Calculations with PBEsol in CP2K gave the minimum direct gaps of 9 crystals that contain tin. The table shows the results. The crystal structures had been relaxed with LDA before these calculations. The mean atomic mass is set by the formula of each crystal. The calculations do not affect it.

```
crystal    structure  minimum direct gap (eV)  mean atomic mass (u)
MgSnO3           R-3                    2.955                    38
SnO2            Pbcn                    1.353                    50
Ba3Sn2As4     P2_1/c                    0.647                   105
Sr2TiSnO6     P4/mmm                    3.149                    44
TiSnPb2O6     P4/mmm                    1.581                    68
Li8SnO6       P6_3cm                    2.704                    18
ZnSnO3           R-3                    1.514                    46
Ge5SnN8         R-3m                    1.600                    42
HfSnPb2O6     P4/mmm                    2.361                    81
```

The mean atomic mass and the minimum direct gap tend to move in opposite directions. A higher mean atomic mass usually goes with a smaller minimum direct gap. HfSnPb2O6 and ZnSnO3 break the pattern. The mean atomic mass is 81 u for HfSnPb2O6 and 46 u for ZnSnO3. The minimum direct gap is 2.361 eV for HfSnPb2O6 and 1.514 eV for ZnSnO3, so that of HfSnPb2O6 is larger. This is not the only exception. For Sr2TiSnO6 and Li8SnO6, the mean atomic mass is 44 u and 18 u, so Sr2TiSnO6 has the higher mean atomic mass. The minimum direct gap is 3.149 eV for Sr2TiSnO6 and 2.704 eV for Li8SnO6, so the minimum direct gap of Sr2TiSnO6 is larger. Of all crystals here, Sr2TiSnO6 has the largest minimum direct gap, with 3.149 eV. At the other end is Ba3Sn2As4, with 0.647 eV.

Some of these crystals exist only on paper. Calculations of this kind do not show which of them can be made.